Crystals of space group I-43d: formation energy and volume per atom

The table gives formation energy and volume per atom of 15 crystals of space group I-43d. These are calculated values, obtained with PBE in VASP. Note on the mass column: it is taken from the formula and was not calculated.

```
crystal    formation energy (eV/atom)  volume per atom (Å³)  mean atomic mass (u)
Hf3Co3Sb4                       -0.45                  18.8                   120
Si3Sb4                           0.34                  27.4                    82
Si3N4                           -1.00                   9.8                    20
Ho3Co3Ge4                       -0.48                  18.3                    96
Zr3Ni3Sb4                       -0.66                  19.0                    94
Si3As4                           0.15                  21.7                    55
Si3Sb4O12                       -2.03                  15.0                    40
Si3P4                            0.04                  18.9                    30
Dy3Ni3P4                        -0.97                  17.0                    79
Lu3V3Sb4                        -0.17                  25.1                   116
Pr3Ni3Pb4                       -0.36                  24.2                   143
Er3Ni3Sb4                       -0.79                  21.0                   116
Nd3Co3Bi4                       -0.37                  24.2                   145
Tb3Ni3As4                       -0.91                  18.6                    95
Sn3As4                           0.11                  28.6                    94
```

The volume per atom of Sn3As4 is the largest in the set (28.6 Å³). The volume per atom of Si3N4 is the smallest (9.8 Å³). In most cases, a higher formation energy goes with a larger volume per atom.

Hf3Co3Sb4 and Er3Ni3Sb4 go against this. Hf3Co3Sb4 has the higher formation energy (-0.45 eV/atom against -0.79 eV/atom), yet its volume per atom is smaller: 18.8 Å³ against 21.0 Å³. Si3As4 and Lu3V3Sb4 are another exception. Si3As4 has the higher formation energy (0.15 eV/atom against -0.17 eV/atom), but its volume per atom is smaller (21.7 Å³ against 25.1 Å³).